Memo on defect formation energy and outward shift of the neighbours of point defects in crystals that contain arsenic

I ran PET-OMat-S calculations in UPET 0.3.1 for 9 point defects in crystals that contain arsenic and collected their defect formation energy and outward shift of the neighbours in the table below.

```
crystal       crystal structure                                               defect  defect formation energy (eV)  mean outward shift of neighbours (Å)
AlGaAsN                    P3m1    As-on-Ga antisite (4-fold site), cell of 32 atoms                          1.16                                   0.5
NiAsSe                    P2_13                  Se-on-Ni antisite, cell of 24 atoms                          2.09                                   0.2
K4Na2Al2As3P                 Cm                  As-on-Al antisite, cell of 24 atoms                          1.81                                   0.1
AlGa3InAs5                  R3m    Al-on-Ga antisite (site 2 of 3), cell of 30 atoms                         -0.29                                   0.0
Al2InAs2P                  P3m1    P-on-As antisite (next to 4 Al), cell of 54 atoms                         -0.20                                  -0.1
Al3Ga3SbAs5                P3m1                  As-on-Sb antisite, cell of 48 atoms                         -0.57                                  -0.1
GaIn2SbAs2                 P3m1    Ga-on-In antisite (site 1 of 4), cell of 48 atoms                         -0.04                                  -0.1
Al2AsP                      R3m  Al vacancy (next to 3 As and 1 P), cell of 51 atoms                          4.09                                  -0.3
Ga6SbAs5                   P3m1           As vacancy (site 1 of 5), cell of 35 atoms                          2.31                                  -0.7
```

I find the highest defect formation energy for the Al vacancy in Al2AsP, 4.09 eV, and the lowest defect formation energy for the As-on-Sb antisite in Al3Ga3SbAs5, -0.57 eV. Comparing outward shift of the neighbours with defect formation energy across these crystals gives no recognisable trend.